# Crystals of the Cu3Au type: maximum zone-centre phonon frequency without LO shift and lattice parameter a

Consider 15 crystals of the Cu3Au type. For each of them, maximum zone-centre phonon frequency without LO shift and lattice parameter a were calculated with rev-vdW-DF2, using CP2K 2026.2, and the results are collected in the table.

```
crystal	max. phonon at Γ, no LO shift (cm⁻¹)	a (Å)
LaPb3	110.21	5.0048
YPb3	113.17	4.9385
LaSn3	133.12	4.8761
YSn3	140.02	4.7590
Sc3Zn	265.01	4.3642
YGa3	193.86	4.2721
YPd3	189.29	4.1043
ZnAg3	167.71	4.0647
AgPt3	202.87	3.9837
InIr3	201.69	3.9736
ZnPt3	191.60	3.9153
TiPd3	218.23	3.9055
Al3Rh	346.26	3.8708
GaIr3	194.56	3.8645
AlIr3	255.65	3.8459
```

Next, set lattice parameter a against maximum zone-centre phonon frequency without LO shift. On the whole, the crystals with a larger lattice parameter a are those with a lower maximum zone-centre phonon frequency without LO shift. Sc3Zn runs against this trend. Its lattice parameter a is larger than that of ZnPt3 (4.3642 Å against 3.9153 Å), yet its maximum zone-centre phonon frequency without LO shift is higher (265.01 cm⁻¹ against 191.60 cm⁻¹). For Al3Rh the lattice parameter a is 3.8708 Å, for GaIr3 it is 3.8645 Å, nearly equal. Their maximum zone-centre phonon frequency without LO shift, however, is 346.26 cm⁻¹ and 194.56 cm⁻¹ respectively.